Calculations with revTPSS in VASP 6.6.1 gave effective electron mass and volume per atom for 10 crystals that contain bismuth. The results are listed below. The column for mean atomic mass is not a result of the calculations. It is taken from the formula.

| crystal | electron mass (mₑ) | volume per atom (Å³) | mean atomic mass (u) |
|---|---|---|---|
| CsMgBi (P4/nmm) | 0.093 | 38.884 | 122 |
| RbMgBi (P4/nmm) | 0.068 | 36.360 | 106 |
| YBi2ClO4 (P4/mmm) | 0.250 | 16.594 | 76 |
| Bi2O3 (P-3m1) | 0.254 | 15.367 | 93 |
| K2NbBiO6 (Fm-3m) | 0.243 | 14.038 | 48 |
| KNaNbBiO6 (F-43m) | 0.249 | 13.816 | 46 |
| Na2NbBiO6 (Fm-3m) | 0.255 | 13.589 | 44 |
| Li2NbBiO6 (Fm-3m) | 0.260 | 13.409 | 41 |
| LaAl2BiO6 (P-3m1) | 0.437 | 13.312 | 50 |
| LiBiO3 (R-3) | 0.345 | 12.632 | 53 |

LaAl2BiO6 has the largest effective electron mass in the table, 0.437 mₑ. The smallest effective electron mass belongs to RbMgBi, with 0.068 mₑ. Crystals with a larger volume per atom mostly have a smaller effective electron mass. Compare YBi2ClO4 and K2NbBiO6. For YBi2ClO4, the volume per atom is 16.594 Å³, for K2NbBiO6 it is 14.038 Å³. So the volume per atom of YBi2ClO4 is larger. But the effective electron mass of YBi2ClO4, 0.250 mₑ, is larger than that of K2NbBiO6, 0.243 mₑ.